**Debye temperature and Poisson's ratio of crystals of three elements**

We calculated the Debye temperature and Poisson's ratio of 18 crystals of three elements at the MACE-MPA-0 level with MACE. The values are listed in the table below. The mean atomic mass is fixed by the chemical formula and is therefore not a result of the calculations.

| crystal | elastic Debye temperature (K) | Poisson's ratio | mean atomic mass (u) |
|---|---|---|---|
| CdSnSb2 (I-42d) | 147.7 | 0.3677 | 118.66 |
| Li2AgBi (Cmcm) | 181.3 | 0.2862 | 82.68 |
| Si2GeSn (P-4m2) | 306.6 | 0.3131 | 61.88 |
| ZrTaGe2 (P4/mmm) | 324.5 | 0.3004 | 104.36 |
| YCo3Ir2 (P6/mmm) | 330.3 | 0.3075 | 108.36 |
| Cr3Fe3Sn2 (P-6m2) | 347.2 | 0.2920 | 70.12 |
| Y4P2O3 (P-6m2) | 354.6 | 0.3443 | 51.73 |
| Mg4ZnSe5 (C2/m) | 356.9 | 0.2415 | 55.75 |
| Ni6WMo (P-6m2) | 413.9 | 0.3150 | 78.99 |
| HfCr3N4 (Pm-3m) | 502.7 | 0.3288 | 48.81 |
| MnGeO3 (R3c) | 553.9 | 0.2891 | 35.11 |
| Ti3VO8 (Cm) | 564.8 | 0.3422 | 26.88 |
| Zr4NbN5 (R-3m) | 575.6 | 0.3077 | 52.78 |
| GaFe2B2 (Cmmm) | 586.1 | 0.2628 | 40.61 |
| LiCo6B4 (P-6m2) | 612.7 | 0.2994 | 36.71 |
| Zr4CN3 (Pm-3m) | 674.3 | 0.2370 | 52.37 |
| ScAlO3 (R3m) | 766.0 | 0.2852 | 23.99 |
| Sc5AlN6 (P-3m1) | 888.7 | 0.2031 | 27.98 |

There is a general tendency for the Debye temperature to decrease as the mean atomic mass increases. Zr4CN3 and MnGeO3 provide a counterexample. The mean atomic mass of Zr4CN3 is higher (52.37 u against 35.11 u), but the Debye temperature of Zr4CN3 is higher (674.3 K against 553.9 K). A mean Debye temperature of 267.2 K is found for the 3 crystals that contain tin, and a mean of 512.4 K for all others.